Calculated transverse speed of sound, elastic constant C44 and Poisson's ratio of crystals that contain silicon

This table reports calculated transverse speed of sound, elastic constant C44 and Poisson's ratio for 12 crystals that contain silicon. The calculations were made with MACE-MPA-0 in MACE 0.3.16.

\begin{tabular}{lrrr}
\hline
crystal & transverse speed of sound (km/s) & C44 (GPa) & Poisson's ratio \\
\hline
TaVWSi6 (I4mm) & 4.211 & 148 & 0.24 \\
Ta5Nb5Si6 (I-4) & 3.659 & 135 & 0.28 \\
NbFeCoSi (F-43m) & 3.018 & 102 & 0.38 \\
HfCo6Si3Ge3 (P-6m2) & 3.498 & 90 & 0.28 \\
MoSiC2 (P6\_3mc) & 4.101 & 73 & 0.27 \\
V6NiSi (Pm-3) & 3.415 & 72 & 0.30 \\
NiSi (P2\_13) & 3.187 & 67 & 0.34 \\
BaSi3GeO9 (P-6c2) & 4.037 & 60 & 0.28 \\
ScSiO (R-3m) & 3.720 & 58 & 0.23 \\
ScIrSi3 (I4mm) & 2.443 & 46 & 0.37 \\
FeNiSi4 (R-3m) & 2.999 & 34 & 0.37 \\
FeSiAs (half-Heusler) & 1.175 & 6 & 0.46 \\
\hline
\end{tabular}

Among these crystals, the transverse speed of sound reaches its maximum of 4.211 km/s for TaVWSi6 and its minimum of 1.175 km/s for FeSiAs. Where one crystal has a higher Poisson's ratio than another, its transverse speed of sound is in most cases lower. Compared with ScSiO, MoSiC2 has a higher Poisson's ratio, 0.27 against 0.23. Its transverse speed of sound, however, is higher: 4.101 km/s for MoSiC2 and 3.720 km/s for ScSiO. Averaged over the 3 crystals that contain iron, the transverse speed of sound is 2.397 km/s. For the rest of the table, the mean is 3.586 km/s.